## Crystals of space group R3m: computed elastic constant C13, maximum zone-centre phonon frequency without LO shift and elastic constant C12

The table lists 10 crystals of space group R3m. For each, it gives the elastic constant C13, maximum zone-centre phonon frequency without LO shift and elastic constant C12. The values were calculated with PET-MAD-S 1.6 in UPET.

```
crystal      C13 (GPa)  max. phonon at Γ, no LO shift (cm⁻¹)  C12 (GPa)
Ge2BiSb3Te8      37.74                                 150.4       30.1
InAlSb2          26.39                                 307.8       31.2
Cu2PBr           58.91                                 373.9       42.0
Ba2AuN           29.41                                 327.6       43.6
Al3B2As2P3       43.25                                 729.6       47.4
NbSi3C4          92.65                                 853.8       85.1
Hf2Nb2C3N       159.03                                 663.1      125.4
Sc2AlInN4        92.97                                 722.0      132.7
ScAl2InN4        86.26                                 747.7      151.9
NaAsBrN          32.41                                 446.6      388.7
```

A higher elastic constant C13 generally went with a higher maximum zone-centre phonon frequency without LO shift. This was a tendency, not a strict rule. Hf2Nb2C3N went against this. Its elastic constant C13 was higher than that of ScAl2InN4 (159.03 GPa against 86.26 GPa). Yet its maximum zone-centre phonon frequency without LO shift was lower: 663.1 cm⁻¹ against 747.7 cm⁻¹. The same happened with Ge2BiSb3Te8 and Ba2AuN. Ge2BiSb3Te8 had a higher elastic constant C13 (37.74 GPa for Ge2BiSb3Te8, 29.41 GPa for Ba2AuN). But its maximum zone-centre phonon frequency without LO shift was lower, at 150.4 cm⁻¹ compared with 327.6 cm⁻¹. Hf2Nb2C3N had the highest elastic constant C13 in the table, 159.03 GPa. InAlSb2 had the lowest, 26.39 GPa.